Computed values of ionisation energy, electron affinity, surface energy and band gap for films with (010) faces

Calculations with PBEsol, run in VASP 6.6.1, provide the ionisation energy, electron affinity, surface energy and band gap of the 9 films with (010) faces listed below.

| crystal | crystal structure | film | ionisation energy (eV) | electron affinity (eV) | surface energy (J/m²) | band gap (eV) |
|---|---|---|---|---|---|---|
| Mg3NiC4(010) | Immm | 4.3 Å | 4.004 | 3.34 | 0.91 | 0.662 |
| GaIn2Sb3(010) | Imm2 | 20.3 Å | 4.434 | 4.26 | 0.47 | 0.177 |
| Al2InSb3(010) | Imm2 | 20.0 Å | 4.715 | 4.20 | 0.62 | 0.512 |
| Al2GaAsP2(010) | Imm2 | 17.6 Å | 5.306 | 4.44 | 1.02 | 0.869 |
| AlIn2P3(010) | Cc | 7.0 Å | 5.384 | 3.89 | 0.67 | 1.491 |
| GaInN2(010) | Cm | 8.4 Å | 5.531 | 4.75 | 1.52 | 0.783 |
| KSeCN(010) | Pbcm | 10.0 Å | 5.593 | 1.93 | 0.18 | 3.660 |
| Cd5Se2S3(010) | Cm | 8.4 Å | 5.871 | 4.34 | 0.37 | 1.530 |
| AlHO2(010) | Pnma | 4.3 Å | 8.473 | 4.61 | 1.82 | 3.865 |

The ionisation energy is highest for AlHO2(010), with 8.473 eV, and lowest for Mg3NiC4(010), with 4.004 eV. A higher ionisation energy is usually accompanied by a larger band gap in this table. Not every pair follows the trend. GaIn2Sb3(010), whose ionisation energy is higher than that of Mg3NiC4(010) (4.434 eV versus 4.004 eV), has a band gap of 0.177 eV, which is smaller than the 0.662 eV found for Mg3NiC4(010). A similar ionisation energy does not imply a similar band gap: GaInN2(010) and KSeCN(010) have ionisation energies of 5.531 eV and 5.593 eV but band gaps of 0.783 eV and 3.660 eV.